**Films with (11-20) faces: ionisation energy, band gap and electron affinity**

Listed here are 8 films with (11-20) faces together with their ionisation energy, band gap and electron affinity, each calculated with PBE+D3(BJ) in VASP 6.6.1. The geometries were not relaxed in these calculations but taken from an earlier relaxation with PBEsol.

| crystal | crystal structure | film | ionisation energy (eV) | band gap (eV) | electron affinity (eV) |
|---|---|---|---|---|---|
| Ga2SbAs(11-20) | R3m | 8.3 Å | 4.7 | 0.76 | 3.9 |
| MgSnN2(11-20) | R3m | 5.1 Å | 4.9 | 0.15 | 4.7 |
| AlGaInAs3(11-20) | P3m1 | 8.2 Å | 5.1 | 1.09 | 4.0 |
| Hg2AsI(11-20) | R3m | 9.0 Å | 5.2 | 1.37 | 3.8 |
| Al3AsP2(11-20) | P3m1 | 5.9 Å | 5.5 | 0.34 | 5.1 |
| Zn2SeS(11-20) | R3m | 5.8 Å | 5.8 | 2.18 | 3.6 |
| Zn3SeS2(11-20) | P3m1 | 7.7 Å | 5.9 | 2.33 | 3.6 |
| CsKBr2(11-20) | P-3m1 | 4.7 Å | 6.1 | 4.35 | 1.8 |

- Of the crystals in the table, CsKBr2(11-20) has the largest band gap (4.35 eV) and MgSnN2(11-20) the smallest (0.15 eV).
- There is a general tendency for the electron affinity to be smaller in crystals whose band gap is larger.
- The tendency does not hold for AlGaInAs3(11-20) and Ga2SbAs(11-20). Although the band gap of AlGaInAs3(11-20) is larger (1.09 eV, compared with 0.76 eV), its electron affinity of 4.0 eV is larger than the 3.9 eV of Ga2SbAs(11-20).